Calculated density, minimum direct gap and volume per atom for crystals that contain sulfur

Using VASP with PBEsol, we obtained the density, minimum direct gap and volume per atom of 11 crystals that contain sulfur, listed in the table below.

```
crystal     structure  density (g/cm³)  minimum direct gap (eV)  volume per atom (Å³)
Pb4Se3S          R-3m              8.2                     0.18                  27.7
CuAu2PS4          I-4              6.7                     0.38                  19.0
BaPtS3       P6_3/mmc              6.2                     0.77                  22.8
InAgS2            R3m              5.6                     0.61                  21.4
Y4S3O3           P2/m              4.6                     0.68                  18.1
Rb2CdSeSO6       R-3m              4.5                     3.54                  16.4
Al2In2SeS3         Pm              4.3                     1.73                  22.2
CaZn2Cd3S6       P3m1              4.1                     1.38                  23.6
LiSbS2            R3m              3.3                     1.44                  24.5
CaMgSO            R3m              3.0                     2.09                  15.5
CsS3Cl            R3m              2.3                     1.76                  39.0
```

At the top of the density range stands Pb4Se3S with 8.2 g/cm³. At the bottom stands CsS3Cl with 2.3 g/cm³. As the minimum direct gap grows, the density tends to fall, though not in every case. Rb2CdSeSO6 and LiSbS2 go against this tendency. Rb2CdSeSO6 has the larger minimum direct gap (3.54 eV against 1.44 eV), yet its density, 4.5 g/cm³, is higher than that of LiSbS2, 3.3 g/cm³.